## Calculated density, density of states near the Fermi level, formation energy and mean nearest-neighbour distance of crystals that contain carbon

Below are 10 crystals that contain carbon with their density, density of states near the Fermi level, formation energy and mean nearest-neighbour distance, calculated with PBEsol using VASP 6.6.1.

| crystal | density (g/cm³) | DOS within 0.2 eV of the Fermi level (states/eV per atom) | formation energy (eV/atom) | mean nearest-neighbour distance (Å) |
|---|---|---|---|---|
| Nb2MoCN2 (I4/mmm) | 8.5 | 0.509 | -0.7754 | 2.15 |
| TiCr2MoC2 (P4mm) | 7.1 | 0.634 | -0.3489 | 1.97 |
| Ta2V3C5 (P-6m2) | 9.5 | 0.965 | -0.1474 | 2.14 |
| BaPd2TeC (P4mm) | 7.9 | 0.405 | -0.0933 | 2.51 |
| TiRu2CN2 (I4/mmm) | 8.4 | 1.043 | 0.0216 | 2.07 |
| MgNbC2 (P4/mmm) | 5.3 | 0.478 | 0.2332 | 2.21 |
| Ti2Si3Sn2C3 (R3m) | 4.9 | 0.498 | 0.2868 | 2.14 |
| Si6GeC3 (R3m) | 3.3 | 0.178 | 0.2942 | 1.96 |
| Sn3C (P-4m2) | 6.5 | 0.358 | 0.6011 | 2.44 |
| GeSn4C3 (P-4m2) | 6.5 | 0.178 | 0.7341 | 2.26 |

- The 3 crystals that contain titanium have a mean density of states near the Fermi level of 0.725 states/eV per atom, the rest one of 0.439 states/eV per atom.
- On the whole, the density of states near the Fermi level drops as the formation energy rises, though not in every case.
- TiRu2CN2 and Nb2MoCN2 are an exception. TiRu2CN2 has a higher formation energy than Nb2MoCN2 (0.0216 eV/atom and -0.7754 eV/atom), but a higher density of states near the Fermi level (1.043 states/eV per atom and 0.509 states/eV per atom).